**Computed substitution energy and distance to the site's neighbours for point defects in crystals that contain iron**

The table below lists the substitution energy and distance to the site's neighbours of 9 point defects in crystals that contain iron, calculated with SevenNet-l3i5 in SevenNet 0.13.0.

| crystal | crystal structure | defect | substitution energy (eV) | mean distance to neighbours (Å) |
|---|---|---|---|---|
| ScFe2 | cubic Laves | Ta-doped, cell of 24 atoms | 0.212 | 2.89 |
| FeCoNi | I4mm | Al-doped, cell of 27 atoms | -1.009 | 2.53 |
| Fe2CoNi5 | Pmmm | Al-doped, cell of 32 atoms | -1.426 | 2.52 |
| FeNi | P4/mmm | Mn-doped, cell of 32 atoms | 0.123 | 2.51 |
| HfFe2 | cubic Laves | Mn-doped, cell of 24 atoms | 0.222 | 2.47 |
| MnAlFe2 | Heusler | Cr-doped, cell of 32 atoms | -0.162 | 2.44 |
| CaFe2As2 | I4/mmm | Ge-doped, cell of 25 atoms | 0.347 | 2.33 |
| VFeB2 | Amm2 | Cu-doped, cell of 28 atoms | 1.433 | 2.24 |
| FeCo3B4 | Pm | Cu-doped, cell of 32 atoms | 1.508 | 2.19 |

As a rule, though with some exceptions, the substitution energy is lower for crystals whose distance to the site's neighbours is larger. The tendency does not hold for Ta-doped ScFe2 and Al-doped Fe2CoNi5: Ta-doped ScFe2 has the larger distance to the site's neighbours of the two, 2.89 Å against 2.52 Å, but its substitution energy, 0.212 eV, is higher than that of Al-doped Fe2CoNi5, -1.426 eV.

The defects are neutral, and their energies refer to atoms exchanged with the pure elements.